# Crystals that contain antimony: elastic constant C13 and shear modulus

UPET was used with PET-OMat-S+D3(BJ) to calculate the elastic constant C13 and shear modulus of the 13 crystals that contain antimony tabulated below.

\begin{tabular}{lrr}
\hline
crystal & C13 (GPa) & shear modulus (GPa) \\
\hline
B2SbAs (P3m1) & 29.36 & 96.87 \\
Ti2GaPt2Sb (I-42d) & 120.22 & 56.52 \\
Al4Sb2AsP (I-42m) & 50.20 & 34.41 \\
Ga4In2Sb3As3 (P3m1) & 28.12 & 28.03 \\
Ga4B2Sb3As3 (P3m1) & 47.62 & 27.18 \\
AlIn3Sb3As (R3m) & 27.64 & 21.80 \\
InAlSb2 (P-4m2) & 36.34 & 21.57 \\
Cd2Sb2Te5 (P-3m1) & 35.34 & 19.90 \\
Be2SbI (P3m1) & 3.23 & 19.59 \\
GaIn2Sb3 (P3m1) & 25.73 & 19.46 \\
Na3SbS3 (R3c) & 19.05 & 17.64 \\
CsMgSb (P4/nmm) & 12.81 & 12.22 \\
BiSbI6 (R3) & 5.38 & 7.11 \\
\hline
\end{tabular}

At 120.22 GPa, the elastic constant C13 of Ti2GaPt2Sb is the highest in the table, whereas that of Be2SbI, at 3.23 GPa, is the lowest. Sorting the table by elastic constant C13 shows that the shear modulus is mostly higher where the elastic constant C13 is higher, though not in every case.

Ga4B2Sb3As3 and B2SbAs go against this tendency. The elastic constant C13 of Ga4B2Sb3As3 is higher (47.62 GPa compared with 29.36 GPa), but its shear modulus, at 27.18 GPa, is lower than the 96.87 GPa of B2SbAs. InAlSb2 is a further exception: its elastic constant C13 of 36.34 GPa is higher than the 28.12 GPa of Ga4In2Sb3As3, yet its shear modulus of 21.57 GPa is lower than that of Ga4In2Sb3As3 (28.03 GPa). The mean elastic constant C13 is 55.42 GPa for the 4 crystals that contain gallium and 24.37 GPa for those that do not.